# Calculated elastic constant C44 and shear modulus of crystals of three elements

This table covers 17 crystals of three elements. Their elastic constant C44 and shear modulus were calculated with r2SCAN using VASP 6.6.1.

```
crystal          structure  C44 (GPa)  shear modulus (GPa)
Sc3AlSi              Pm-3m       28.2                   45
Sr3SnO               Pm-3m       42.0                   40
SnPbO3    cubic perovskite       88.0                   95
YScO3                  R-3       76.1                   73
LaY3Se4              Pm-3m       14.2                   33
CdGeAs2              I-42d       41.8                   31
In2CdSe4            spinel       31.8                   19
Sn2SeS3               R-3m       26.4                   28
AlSbO4                 I-4        9.0                   12
Cd6Se5S                 R3       13.1                   15
Cu2HgI4              I-42m       10.7                    9
CsMgBi              P4/nmm        6.5                   11
Ga4PN3               P-43m      121.6                   92
AlGaO3                 R3c      118.7                  134
KCdBi               P4/nmm        8.4                   11
Hf3VC4               Pm-3m      188.2                  196
HgCdTe2             P4/mmm       17.8                   22
```

Between CsMgBi, at 6.5 GPa, and Hf3VC4, at 188.2 GPa, lie all other elastic constants C44 of the table. The elastic constant C44 and the shear modulus mostly rise together in this table. Against the trend, In2CdSe4 combines a higher elastic constant C44 than LaY3Se4 (31.8 GPa versus 14.2 GPa) with a lower shear modulus (19 GPa versus 33 GPa). Likewise, CdGeAs2 has a higher elastic constant C44 than Sc3AlSi (41.8 GPa compared with 28.2 GPa), while its shear modulus is lower, at 31 GPa against 45 GPa.